Density, mean nearest-neighbour distance and formation energy for a set of crystals that contain vanadium

Calculations with PBE, performed in CP2K, provide the density, mean nearest-neighbour distance and formation energy of the 13 crystals that contain vanadium gathered in the following table. The mean atomic mass is not a result of the calculations but follows directly from the chemical formula. PBE usually gives volumes slightly larger than measured, and therefore densities slightly too low.

| crystal | structure | density (g/cm³) | mean nearest-neighbour distance (Å) | formation energy (eV/atom) | mean atomic mass (u) |
|---|---|---|---|---|---|
| ScZrTaV | Pmm2 | 7.9 | 2.872 | 0.26 | 92.02 |
| TiVMo | Imma | 6.7 | 2.691 | 0.25 | 64.92 |
| Ti2V2SiGe3 | Fmm2 | 6.1 | 2.647 | -0.31 | 55.45 |
| V2AlRe | Heusler | 9.3 | 2.630 | -0.19 | 78.77 |
| V3Al | Fm-3m | 5.4 | 2.625 | -0.10 | 44.95 |
| ScVSbP | P6_3mc | 5.5 | 2.527 | -0.82 | 62.16 |
| Ta2Nb3VC6 | C2/m | 9.6 | 2.187 | -0.61 | 63.64 |
| HfNbVN3 | Imm2 | 9.6 | 2.131 | -1.35 | 60.73 |
| Hf3VO8 | Cm | 7.1 | 1.934 | -3.26 | 59.53 |
| Li2NbVO6 | Amm2 | 3.1 | 1.835 | -2.34 | 25.37 |
| TaVO5 | I4mm | 4.3 | 1.811 | -2.42 | 44.56 |
| VO2 | Imma | 2.8 | 1.806 | -2.37 | 27.65 |
| NbVO5 | P2/m | 3.3 | 1.785 | -2.39 | 31.98 |

On the whole, the formation energy is higher where the mean nearest-neighbour distance is larger, although the trend is not strict. Among the departures from this tendency is Hf3VO8. Its mean nearest-neighbour distance of 1.934 Å exceeds the 1.806 Å of VO2, whereas its formation energy (-3.26 eV/atom) is lower than the -2.37 eV/atom found for VO2. The comparison of Ti2V2SiGe3 with V3Al gives a further case of this kind. With a mean nearest-neighbour distance of 2.647 Å, Ti2V2SiGe3 lies above V3Al at 2.625 Å, and still its formation energy (-0.31 eV/atom) is lower than that of V3Al (-0.10 eV/atom). In terms of mean nearest-neighbour distance, the table spans from NbVO5, at 1.785 Å, up to ScZrTaV, at 2.872 Å.